### Calculated electron affinity, band gap and ionisation energy for films that contain oxygen

The table lists the electron affinity, band gap and ionisation energy of 10 films that contain oxygen. All values were calculated with LDA in VASP. The structures used here come from an earlier relaxation with r2SCAN.

\begin{tabular}{lrrrrr}
\hline
crystal & crystal structure & film & electron affinity (eV) & band gap (eV) & ionisation energy (eV) \\
\hline
TiGeO4(100) & P-42\_1m & 4.6 Å & 5.48 & 2.963 & 8.44 \\
MgBi2O6(100) & P4\_2/mnm & 7.3 Å & 7.33 & 0.776 & 8.10 \\
TiO2(010) & Pbca & 13.8 Å & 5.86 & 2.184 & 8.05 \\
MgV2O6(010) & C2/m & 6.9 Å & 5.27 & 2.635 & 7.90 \\
Ge2SnO6(001) & C2/c & 5.3 Å & 6.14 & 1.244 & 7.38 \\
NaSbO3(11-20) & R-3 & 10.7 Å & 5.23 & 2.062 & 7.29 \\
Al2O3(11-20) & R3m & 9.0 Å & 3.62 & 3.360 & 6.98 \\
Ba2MgSO6(110) & Fm-3m & 11.0 Å & 4.09 & 1.165 & 5.26 \\
ThSeO(100) & P4/nmm & 6.0 Å & 3.11 & 1.861 & 4.97 \\
MgZnO2(110) & P4/mmm & 8.5 Å & 3.58 & 1.276 & 4.86 \\
\hline
\end{tabular}

The band gap does not follow the electron affinity in any clear way in these data. Al2O3(11-20) and MgZnO2(110) are close in electron affinity, with 3.62 eV and 3.58 eV. Still, their values of band gap are far apart, 3.360 eV and 1.276 eV.